**Table of densities of states near the Fermi level for crystals of space group Cm**

The densities of states near the Fermi level shown for these 18 crystals of space group Cm come from PBEsol calculations run in FLEUR. Before these calculations, the structures had been relaxed with r2SCAN. Unlike the other columns, the mean atomic mass follows directly from the formula.

```
crystal,DOS within 0.2 eV of the Fermi level (states/eV per atom),mean atomic mass (u)
TaNb2N3,0.086,68.1
W4MoC5,0.165,89.1
TaNb2P3,0.209,76.6
WMoSb2P2,0.224,97.5
ZrHfCN,0.242,73.9
TaW2Si4Ge2,0.285,89.6
HfTiCN,0.315,63.1
Al5NiCu,0.339,36.7
Al5CoCu,0.358,36.8
Ta5NbN3,0.363,115.5
Zr2VWN4,0.414,59.2
TaW3Mo2,0.418,154.1
Nb2W2Mo,0.510,129.9
Al4Co2Ni,0.529,40.6
Al4Co2Pt,0.602,60.1
TiAl4Co2,0.633,39.1
TaNb2C3,0.828,67.1
ZrCu,0.984,77.4
```

ZrCu has the highest density of states near the Fermi level in the table (0.984 states/eV per atom). The lowest belongs to TaNb2N3 (0.086 states/eV per atom). The mean atomic mass does not follow the density of states near the Fermi level in any clear way here. The density of states near the Fermi level hardly separates Zr2VWN4 from TaW3Mo2 (0.414 states/eV per atom against 0.418 states/eV per atom), while the mean atomic mass does (59.2 u against 154.1 u).